We consider 8 crystals that contain oxygen. Their density and volume per atom were computed in UPET 0.3.1 at the PET-OMat-S level and are listed below. Unlike the other columns, the mean atomic mass requires no calculation. The formula determines it.

```
crystal    structure  density (g/cm³)  mean atomic mass (u)  volume per atom (Å³)
LuOF            R-3m              9.4                    70                12.351
SrZrO3          R-3c              5.3                    45                14.217
MgHfO3           R3c              7.2                    50                11.604
MgCo2O4       spinel              5.1                    29                 9.663
TaV3O8          Pmmm              5.8                    38                10.923
ScAlBi2O6     P4/mmm              8.0                    59                12.211
La4NiCuO8       Cmmm              6.5                    58                14.601
Si3GeO8         Pmmm              4.7                    24                 8.464
```

Of all entries, La4NiCuO8 has the largest volume per atom (14.601 Å³). At the other end stands Si3GeO8, with 8.464 Å³. The mean atomic mass and the volume per atom tend to rise together. Where the mean atomic mass is higher, the volume per atom is mostly larger too. LuOF is an exception. Its mean atomic mass is higher than that of La4NiCuO8 (70 u against 58 u). Yet its volume per atom, 12.351 Å³, is smaller than that of La4NiCuO8, 14.601 Å³.